### Table of surface energy and band gap for films with (11-20) faces

The table lists 15 films with (11-20) faces. For each, it gives the surface energy and band gap. The values were calculated with r2SCAN in VASP 6.6.1.

| crystal | crystal structure | film | surface energy (J/m²) | band gap (eV) |
|---|---|---|---|---|
| Sn2TeSe(11-20) | R-3m | 8.7 Å | 0.19 | 0.90 |
| ZnHgTeSe(11-20) | P3m1 | 8.6 Å | 0.20 | 1.41 |
| MgTe(11-20) | wurtzite | 13.8 Å | 0.35 | 3.28 |
| CsLuS2(11-20) | R-3m | 8.1 Å | 0.53 | 2.87 |
| BaS(11-20) | NiAs type | 6.6 Å | 0.72 | 1.93 |
| Ni2BiAs(11-20) | P-6m2 | 7.6 Å | 0.81 | 0.00 |
| ZnCdO2(11-20) | P3m1 | 8.4 Å | 0.82 | 1.06 |
| Al3As2P(11-20) | P3m1 | 9.9 Å | 0.91 | 1.22 |
| LiMoC2(11-20) | R-3m | 9.2 Å | 1.04 | 0.00 |
| InN(11-20) | wurtzite | 7.1 Å | 1.50 | 0.70 |
| HfSiC2(11-20) | P3m1 | 5.0 Å | 1.85 | 0.64 |
| MgZnO2(11-20) | R-3m | 4.5 Å | 2.24 | 0.44 |
| TaWN2(11-20) | P-6m2 | 8.7 Å | 2.24 | 0.00 |
| TiMoC2(11-20) | R-3m | 4.5 Å | 3.19 | 0.00 |
| TiTaC(11-20) | P3m1 | 6.1 Å | 3.21 | 0.00 |

A higher surface energy generally went with a smaller band gap. This was a tendency, not a strict rule. Compare BaS(11-20) with Sn2TeSe(11-20). The surface energy of BaS(11-20) was 0.72 J/m², that of Sn2TeSe(11-20) was 0.19 J/m². The band gap came to 1.93 eV and 0.90 eV. So the band gap of BaS(11-20) was larger, against the tendency. The surface energy ranged from 0.19 J/m² for Sn2TeSe(11-20) to 3.21 J/m² for TiTaC(11-20).